## Calculated band gap and ionisation energy for films that contain oxygen

This brief covers 10 films that contain oxygen. For each, it gives band gap and ionisation energy. The values come from PBE calculations run in Quantum ESPRESSO. Before these calculations, each structure was relaxed with LDA.

| crystal | crystal structure | film | band gap (eV) | ionisation energy (eV) |
|---|---|---|---|---|
| MgO(001) | rock salt | 10.4 Å | 3.701 | 5.2 |
| GeO2(0001) | P3_221 | 11.3 Å | 3.163 | 8.2 |
| Al2O3(0001) | R-3c | 12.9 Å | 4.747 | 6.3 |
| YClO(101) | P4/nmm | 6.6 Å | 4.468 | 6.4 |
| CaMoO4(001) | I4_1/a | 11.1 Å | 3.352 | 7.3 |
| TiO2(001) | rutile | 14.6 Å | 2.283 | 6.0 |
| HfO2(100) | P4_2/nmc | 3.5 Å | 4.005 | 5.9 |
| BaCO3(001) | Pnma | 17.7 Å | 3.283 | 4.1 |
| SiO2(001) | P4_12_12 | 8.6 Å | 3.751 | 7.9 |
| ZrO2(100) | P4_2/nmc | 7.1 Å | 3.433 | 5.7 |

No crystal here exceeds GeO2(0001) in ionisation energy, at 8.2 eV. None falls below BaCO3(001), at 4.1 eV. No clear trend links the band gap to the ionisation energy here.